## Table of density, volume per atom and formation energy for crystals of space group I4/mmm

For 7 crystals of space group I4/mmm, the density, volume per atom and formation energy listed here were obtained from calculations with PET-OMat-S, carried out in UPET 0.3.1. The mean atomic mass given in the table is determined by the composition alone and does not derive from the calculations.

```
crystal   density (g/cm³)  volume per atom (Å³)  mean atomic mass (u)  formation energy (eV/atom)
ZnBi2                9.80                  27.3                161.11                        0.15
CaMnBiAs             6.40                  24.6                 94.73                       -0.44
SrRh2Ge2             7.44                  19.6                 87.74                       -0.77
HfTaGe              12.99                  18.4                144.02                       -0.57
YRu2Si2              6.90                  16.7                 69.44                       -0.90
VRh2Sn              10.10                  15.4                 93.87                       -0.40
AlCo2Pt             11.05                  12.8                 84.98                       -0.36
```

The mean atomic mass generally increases with the volume per atom. Where the volume per atom is larger, the mean atomic mass is for the most part higher too. Compare CaMnBiAs and HfTaGe: the volume per atom is larger for CaMnBiAs (24.6 Å³ against 18.4 Å³), whereas the mean atomic mass of CaMnBiAs is lower (94.73 u against 144.02 u). This does not follow the tendency. The largest volume per atom in the table belongs to ZnBi2 (27.3 Å³). The smallest is that of AlCo2Pt (12.8 Å³).